## Crystals that contain titanium, volume per atom, density of states near the Fermi level and formation energy

This entry collects volume per atom, density of states near the Fermi level and formation energy of 9 crystals that contain titanium. We calculated everything with PBE, using VASP 6.6.1.

| crystal | structure | volume per atom (Å³) | DOS within 0.2 eV of the Fermi level (states/eV per atom) | formation energy (eV/atom) |
|---|---|---|---|---|
| TiGa2Ag | I-4m2 | 16.74 | 0.7 | -0.16 |
| ZrTiTa2Si4 | Pmm2 | 16.20 | 0.5 | -0.37 |
| TiTa2Nb2Ru5 | P4/mmm | 15.73 | 0.9 | -0.36 |
| Ti2VMoSi4 | Pmm2 | 14.51 | 0.6 | -0.39 |
| BaHfTi2O6 | R32 | 12.50 | 0.4 | -2.85 |
| TiNi4Si3 | R3 | 12.11 | 0.7 | -0.46 |
| Hf2Ti2C3N | R-3m | 11.22 | 0.1 | -1.16 |
| TiNb3N4 | P-6m2 | 10.66 | 0.4 | -1.24 |
| Ti4WC5 | R-3m | 10.23 | 0.2 | -0.73 |

Roughly speaking, formation energy follows volume per atom: a larger volume per atom mostly goes with a higher formation energy. Not every pair follows it. For BaHfTi2O6 the volume per atom is 12.50 Å³ and for Ti4WC5 it is 10.23 Å³, but the formation energy of BaHfTi2O6 (-2.85 eV/atom) is lower than that of Ti4WC5 (-0.73 eV/atom). The volume per atom of TiGa2Ag is largest in the table at 16.74 Å³, while that of Ti4WC5 is smallest at 10.23 Å³.